### Crystals of four elements: density and volume per atom

The density and volume per atom in the following table were computed in MACE with MACE-MPA-0, for 6 crystals of four elements. The mean atomic mass needs no calculation of this kind, since it follows from the formula of each crystal.

| crystal | structure | mean atomic mass (u) | density (g/cm³) | volume per atom (Å³) |
|---|---|---|---|---|
| RbTlBi2O4 | C2 | 96 | 6.8 | 23.69 |
| La2ScBiO6 | Fm-3m | 63 | 6.8 | 15.43 |
| Sr2CaWO6 | Fm-3m | 50 | 5.6 | 14.64 |
| Al2Ga3In3N8 | Pm | 45 | 5.8 | 12.83 |
| Na3TaNb2O9 | P-3m1 | 39 | 5.0 | 12.80 |
| Co5Ni2Si2Ge2 | P3m1 | 56 | 7.8 | 11.84 |

The smallest volume per atom belongs to Co5Ni2Si2Ge2, at 11.84 Å³. The largest belongs to RbTlBi2O4, at 23.69 Å³. Crystals with a higher mean atomic mass mostly have a larger volume per atom as well. Compare Co5Ni2Si2Ge2 and Al2Ga3In3N8: the mean atomic mass is higher for Co5Ni2Si2Ge2 (56 u, against 45 u), but the volume per atom is smaller (11.84 Å³, against 12.83 Å³).